Calculated maximum zone-centre phonon frequency without LO shift and mean nearest-neighbour distance of crystals of three elements

Below are 11 crystals of three elements with their maximum zone-centre phonon frequency without LO shift and mean nearest-neighbour distance. All values were calculated with PET-MAD-S 1.6 in UPET 0.3.1.

```
crystal	max. phonon at Γ, no LO shift (cm⁻¹)	mean nearest-neighbour distance (Å)
KAl2Ga (F-43m)	233	3.048
YH2Cl (P6/mmm)	1324	2.325
Zn3CdS4 (P3m1)	340	2.355
TaNb3Bi4 (Pmm2)	228	2.870
TiCu4Ag (F-43m)	361	2.541
Li3GeC2 (Imm2)	1891	1.880
MgHgSe2 (R3m)	279	2.609
ZnGa2Ni (P-3m1)	297	2.385
Nb2SnC (P6_3/mmc)	551	2.398
CdPdP4 (Pc)	456	2.291
In2AsN (R3m)	501	2.290
```

- KAl2Ga has the largest mean nearest-neighbour distance in the table, at 3.048 Å, and Li3GeC2 the smallest, at 1.880 Å.
- On the whole, crystals with a larger mean nearest-neighbour distance have a lower maximum zone-centre phonon frequency without LO shift, though not without exceptions.
- Take YH2Cl and In2AsN, which do not fit: the mean nearest-neighbour distance of YH2Cl is larger (2.325 Å, against 2.290 Å for In2AsN), whilst its maximum zone-centre phonon frequency without LO shift is higher (1324 cm⁻¹, against 501 cm⁻¹).
- YH2Cl and Zn3CdS4 have almost the same mean nearest-neighbour distance (2.325 Å and 2.355 Å), but their maximum zone-centre phonon frequency without LO shift differs clearly (1324 cm⁻¹ against 340 cm⁻¹).